## Crystals of space group C2/m: Poisson's ratio and formation energy

The table holds calculated Poisson's ratio and formation energy for 12 crystals of space group C2/m. All runs used PET-OMat-S in UPET.

<table>
<tr><th>crystal</th><th>Poisson's ratio</th><th>formation energy (eV/atom)</th></tr>
<tr><td>Mn2FeCo5</td><td>0.30</td><td>0.05</td></tr>
<tr><td>FeCo2Pd2</td><td>0.34</td><td>0.02</td></tr>
<tr><td>W5Mo2</td><td>0.29</td><td>-0.01</td></tr>
<tr><td>Cr6C5</td><td>0.22</td><td>-0.05</td></tr>
<tr><td>TaCo5</td><td>0.30</td><td>-0.07</td></tr>
<tr><td>MnSnS2</td><td>0.30</td><td>-0.44</td></tr>
<tr><td>CdPbS2</td><td>0.32</td><td>-0.51</td></tr>
<tr><td>Ti5MoC6</td><td>0.22</td><td>-0.78</td></tr>
<tr><td>Ti3Ta2NbC6</td><td>0.23</td><td>-0.79</td></tr>
<tr><td>LiCrS2</td><td>0.24</td><td>-1.02</td></tr>
<tr><td>ZrTaNb4N6</td><td>0.34</td><td>-1.10</td></tr>
<tr><td>Sc5In2N7</td><td>0.23</td><td>-1.31</td></tr>
</table>

Of all entries, Mn2FeCo5 shows the highest formation energy, 0.05 eV/atom. At the other end is Sc5In2N7, with -1.31 eV/atom. The Poisson's ratio does not follow the formation energy in any clear way here.